## Results for crystals that contain zinc: Poisson's ratio, elastic constant C44 and volume per atom

For 6 crystals that contain zinc, Poisson's ratio, elastic constant C44 and volume per atom were calculated with Stillinger-Weber using LAMMPS. The results are given below. The column for mean atomic mass is derived from the composition alone.

| crystal | structure | Poisson's ratio | C44 (GPa) | mean atomic mass (u) | volume per atom (Å³) |
|---|---|---|---|---|---|
| Zn6TeSe2S3 | P3m1 | 0.332 | 30.1 | 64.5 | 22.499 |
| Zn5CdSe4S2 | R3 | 0.306 | 31.0 | 68.3 | 22.563 |
| Zn3Cd5SeS7 | R3m | 0.271 | 34.2 | 66.3 | 23.186 |
| Zn5Te2SeS2 | R3m | 0.335 | 27.4 | 72.5 | 23.933 |
| ZnHgTeSe | R3m | 0.345 | 20.1 | 118.1 | 27.691 |
| ZnCdTe2 | R3m | 0.316 | 16.6 | 108.2 | 31.019 |

- On the whole, Poisson's ratio decreases as elastic constant C44 increases. Entries with a higher elastic constant C44 mostly show a lower Poisson's ratio.
- Compare Zn5Te2SeS2 (elastic constant C44 27.4 GPa, Poisson's ratio 0.335) with ZnCdTe2 (elastic constant C44 16.6 GPa, Poisson's ratio 0.316). Here the crystal with the higher elastic constant C44 has the higher Poisson's ratio.
- Of all entries, ZnHgTeSe has the highest Poisson's ratio, 0.345, and Zn3Cd5SeS7 the lowest, 0.271.
- Of the crystals in the table, 3 contain cadmium. Their mean Poisson's ratio is 0.298, compared with 0.337 for the others.